Energy above the bulk and mean nearest-neighbour distance, calculated with PET-MAD-S 1.6+D3(BJ) in UPET 0.3.1, for 16 sheets that contain selenium. Values are below.

| crystal | form | energy above the bulk (J/m²) | mean nearest-neighbour distance (Å) |
|---|---|---|---|
| W2SeS3 | 3 layers | 0.556 | 2.42 |
| AlSe | 4 layers | 0.267 | 2.45 |
| ZrPtSe2S2 | single layer | 0.379 | 2.48 |
| Ga3InSe4 | 2 layers | 0.303 | 2.48 |
| WMoSe4 | 3 layers | 0.469 | 2.52 |
| MoSe2 | 2 layers | 0.450 | 2.53 |
| WSe2 | 5 layers | 0.449 | 2.53 |
| ZnSnSe2 | single layer | 0.307 | 2.54 |
| ZrHf3Se3S5 | 2 layers | 0.353 | 2.57 |
| ZnPbSe2 | 2 layers | 0.287 | 2.58 |
| SnSeS | 4 layers | 0.321 | 2.63 |
| Zr2HfSe6 | 4 layers | 0.342 | 2.67 |
| In2TeSe | 2 layers | 0.287 | 2.71 |
| GeSnBi4Se8 | single layer | 0.363 | 2.82 |
| Bi4Te2Se3S | single layer | 0.329 | 2.92 |
| Bi2Te2Se | 2 layers | 0.358 | 3.01 |

Mean nearest-neighbour distance and energy above the bulk do not follow each other here in any clear way. MoSe2 and ZnSnSe2 barely differ in mean nearest-neighbour distance (2.53 Å, 2.54 Å). In energy above the bulk they are well apart (0.450 J/m², 0.307 J/m²).